Transverse speed of sound, density and band gap of crystals that contain lead: calculated values

The table lists the transverse speed of sound, density and band gap of 11 crystals that contain lead, calculated with PBE in GPAW. Some of these crystals exist only on paper, and calculations of this kind do not show which ones can be made.

```
crystal             transverse speed of sound (km/s)  density (g/cm³)  band gap (eV)
Cs2SrPbF6 (Fm-3m)                              1.885              4.9           4.84
CaPbF4 (R-3m)                                  2.133              5.6           4.60
PbCl2 (fluorite)                               1.455              5.3           3.38
ZrHfPb2O6 (R3m)                                2.561              8.7           3.08
ZrHfPb2O6 (P4/mmm)                             3.039              8.9           2.35
Cs2PbCl6 (Fm-3m)                               1.080              3.6           1.45
GePbSe2 (P4/mmm)                               2.174              6.8           0.00
Co3PbC (Pm-3m)                                 2.628             11.0           0.00
Li2LaPb (Heusler)                              1.934              6.6           0.00
LaSn2Pb (P4/mmm)                               1.723              8.4           0.00
SnPbSe2 (R-3m)                                 2.020              7.0           0.00
```

The transverse speed of sound is highest for ZrHfPb2O6 (P4/mmm), at 3.039 km/s, and lowest for Cs2PbCl6, at 1.080 km/s. The density and the transverse speed of sound tend to rise together. Where the density is higher, the transverse speed of sound is mostly higher. One exception is LaSn2Pb against CaPbF4: LaSn2Pb has the higher density (8.4 g/cm³ against 5.6 g/cm³), yet its transverse speed of sound is lower (1.723 km/s against 2.133 km/s).